This table contains calculated minimum optical phonon frequency and volume per atom for 15 crystals that contain strontium. Method: SevenNet-0. Program: SevenNet. Mean atomic mass: obtained from the formula, not computed.

```
crystal               min. optical phonon at Γ (cm⁻¹)  mean atomic mass (u)  volume per atom (Å³)
SrZrAl2O6 (R32)                               -220.86                  32.9                  10.5
SrCa2Ti3O9 (Amm2)                               72.10                  30.4                  12.0
Cs2Sr2BrCl5 (I4/mmm)                           -46.60                  69.8                  38.5
BaSr2Nb3O9 (P-3m1)                              57.14                  49.0                  13.9
SrCaTi2O6 (I-42m)                             -110.09                  31.9                  11.9
BaSr3HF7 (Amm2)                                 66.48                  44.5                  17.7
Sr2ZrTiS6 (P-3m1)                             -103.80                  50.7                  24.3
SrTi2PbO6 (P4mm)                               -76.17                  48.7                  12.6
Rb2BaSrBr6 (P2_1/c)                             15.58                  87.5                  42.3
BaSrHfSnO6 (Pmmm)                              -54.61                  61.8                  14.4
SrZrRuPbO6 (Pmmm)                             -198.61                  58.3                  13.8
SrHfRu2O6 (Fm-3m)                             -378.82                  56.4                  12.1
Sr2TaSbO6 (I4/m)                              -115.00                  57.4                  14.7
SrCa6Pb (P4/mmm)                                22.73                  66.9                  39.1
Sr2ZrRuO6 (I4/m)                               -65.01                  46.4                  13.5
```

Of all entries, Rb2BaSrBr6 has the largest volume per atom, 42.3 Å³, and SrZrAl2O6 the smallest volume per atom, 10.5 Å³. The table shows a tendency for the volume per atom to be larger in crystals whose mean atomic mass is higher.

Against the trend, SrHfRu2O6, although its mean atomic mass (56.4 u) is higher than that of BaSr3HF7 (44.5 u), has a volume per atom of 12.1 Å³, which is smaller than the 17.7 Å³ of BaSr3HF7. The 10 crystals that contain oxygen have a mean volume per atom of 12.9 Å³, the remaining ones a mean of 32.4 Å³.

Phonon frequencies below zero in this table are imaginary frequencies written as negative numbers. A structure with such frequencies is not stable in this form.